# Calculated density of states near the Fermi level, degree of spin polarisation near the Fermi level and net spin moment per atom of crystals of space group Cmmm

We calculated the density of states near the Fermi level, degree of spin polarisation near the Fermi level and net spin moment per atom of 8 crystals of space group Cmmm. The method was PBE, and the program was CP2K. The results are in the table. A prior relaxation with PBEsol supplied the crystal structures. We did not calculate the mean atomic mass. We read it off the chemical formula.

| crystal | DOS within 0.2 eV of the Fermi level (states/eV per atom) | degree of spin polarisation (%) | net moment per atom (μB) | mean atomic mass (u) |
|---|---|---|---|---|
| NbCrO4 | 0.1 | 92.28 | 0.5 | 34.8 |
| NbCrS4 | 0.4 | 42.12 | 0.4 | 45.5 |
| TaVO4 | 0.5 | 91.39 | 0.3 | 49.3 |
| NbVO4 | 0.5 | 82.00 | 0.3 | 34.6 |
| Fe7Co | 0.8 | 24.72 | 2.2 | 56.2 |
| FeCo3 | 0.9 | 66.02 | 1.9 | 58.2 |
| MnFe3 | 0.9 | 44.60 | 1.8 | 55.6 |
| Fe5Ni | 1.0 | 11.34 | 2.0 | 56.3 |

We saw a tendency in the table. Where the mean atomic mass was higher, the net spin moment per atom was mostly larger too. The tendency failed for TaVO4 and NbCrO4. TaVO4 had a higher mean atomic mass (49.3 u against 34.8 u). But its net spin moment per atom of 0.3 μB was smaller than the 0.5 μB of NbCrO4. The mean net spin moment per atom was 2.0 μB for the 4 crystals that contain iron. It was 0.4 μB for all other crystals.